**Survey of point defects in crystals that contain cadmium with respect to gap between filled and empty levels and defect formation energy**

This section reports calculated gap between filled and empty levels and defect formation energy for 16 point defects in crystals that contain cadmium. All values were obtained with PBEsol as implemented in Quantum ESPRESSO.

| crystal | crystal structure | defect | gap between filled and empty levels (eV) | defect formation energy (eV) |
|---|---|---|---|---|
| ZnCdGe2O6 | R3 | Ge vacancy (site 2 of 2), cell of 39 atoms | 0.000 | 10.23 |
| MgZn2CdS4 | P3m1 | Mg-on-S antisite (next to 1 Mg and 3 Zn), cell of 32 atoms | 0.000 | 4.49 |
| Zn4CdO5 | R3m | O vacancy (site 4 of 5), cell of 29 atoms | 0.624 | 3.89 |
| Na2Cd3S4 | P-43m | Na vacancy (site 2 of 2), cell of 35 atoms | 0.000 | 3.60 |
| Zn2CdSeS2 | P3m1 | S vacancy (next to 1 Cd and 3 Zn), cell of 23 atoms | 1.166 | 3.30 |
| CaCdF4 | R-3m | Cd interstitial, cell of 25 atoms | 2.851 | 3.13 |
| CdHgSeS | R3m | Hg-on-S antisite, cell of 28 atoms | 0.073 | 2.94 |
| CdHgS2 | P-4m2 | Hg vacancy, cell of 31 atoms | 0.000 | 2.73 |
| Cd4TeSe3 | P-43m | Te-on-Cd antisite, cell of 32 atoms | 0.194 | 2.55 |
| ZnCdSeS | R3m | S vacancy, cell of 27 atoms | 1.802 | 2.46 |
| ZnCdTe2 | P3m1 | Cd vacancy, cell of 35 atoms | 0.000 | 2.02 |
| MgZn2Cd3O6 | P3m1 | O vacancy (site 5 of 6), cell of 35 atoms | 0.522 | 1.82 |
| CdHgTeSe | P3m1 | Te vacancy, cell of 35 atoms | 0.407 | 1.42 |
| Cd2SeS | Cm | S interstitial, cell of 37 atoms | 0.584 | 1.14 |
| CdHg3Se4 | P-42m | Cd interstitial, −0.5% biaxial strain in the (001) plane, cell of 33 atoms | 0.309 | 0.85 |
| Zn3Cd3Te4S2 | P3m1 | Te-on-S antisite (next to 4 Cd), cell of 36 atoms | 0.037 | 0.54 |

For the crystals listed, the gap between filled and empty levels gives no reliable indication of the defect formation energy. Only neutral defects are considered, and the energies refer to exchange of atoms with the pure elements.